Minimum direct gaps of crystals that contain gallium

For 9 crystals that contain gallium the minimum direct gaps were computed with HSE06, using VASP, and the results are listed below. The atomic positions and cell shapes were taken from a prior PBE relaxation. Unlike the other columns, the mean atomic mass does not depend on the calculations. It is given by the formula.

```
crystal    structure  mean atomic mass (u)  minimum direct gap (eV)
Cs2KGaF6       Fm-3m                  48.9                     8.17
Sc2AlGaO6         R3                  28.3                     6.22
Cs2GaAgF6      Fm-3m                  55.7                     4.68
ScAlGa2N4       P3m1                  33.4                     3.55
Al4GaP5          R3m                  33.3                     3.01
YGaO3           P3m1                  41.3                     2.66
Ga4AsP3         Amm2                  55.8                     2.00
GaAlAs2         C222                  61.6                     1.75
Ga2AsP           R3m                  61.3                     1.63
```

If you compare minimum direct gaps and mean atomic masses, the crystals with the larger minimum direct gaps mostly have the lower mean atomic masses. Cs2KGaF6 goes against this. Its minimum direct gap is larger than that of Al4GaP5 (8.17 eV against 3.01 eV), yet its mean atomic mass is higher (48.9 u against 33.3 u). The largest minimum direct gap in the table belongs to Cs2KGaF6 (8.17 eV), and the smallest to Ga2AsP (1.63 eV).